### The volume per atom and density of crystals of space group P6/mmm

The following table presents calculated values of the volume per atom and density for 10 crystals of space group P6/mmm. The calculations were performed in the unnamed code with BLYP. Whereas the other quantities were calculated, the mean atomic mass is fixed by the chemical formula. The densities obtained here are likely to be slightly too low, since BLYP usually gives volumes slightly larger than measured.

```
crystal,volume per atom (Å³),mean atomic mass (u),density (g/cm³)
Cr,12.26,52,7.0
Y,33.42,89,4.4
Ta,19.26,181,15.6
Ca,43.13,40,1.5
Nb,19.24,93,8.0
W,17.15,184,17.8
Mg,23.95,24,1.7
Zr,23.93,91,6.3
Au,19.87,197,16.5
Os,15.35,190,20.6
```

The volume per atom ranges from 12.26 Å³ for Cr to 43.13 Å³ for Ca. As a general tendency, rather than a rule, the crystals with a larger volume per atom are those with a lower density. Compared with Cr, Au has the larger volume per atom (19.87 Å³ against 12.26 Å³) and nevertheless the higher density (16.5 g/cm³ against 7.0 g/cm³), contrary to the tendency. Since density is the mean atomic mass divided by the volume per atom, a larger volume per atom can be offset by heavier atoms. This is the case for Au, whose mean atomic mass of 197 u exceeds the 52 u of Cr, so that Au is the denser crystal.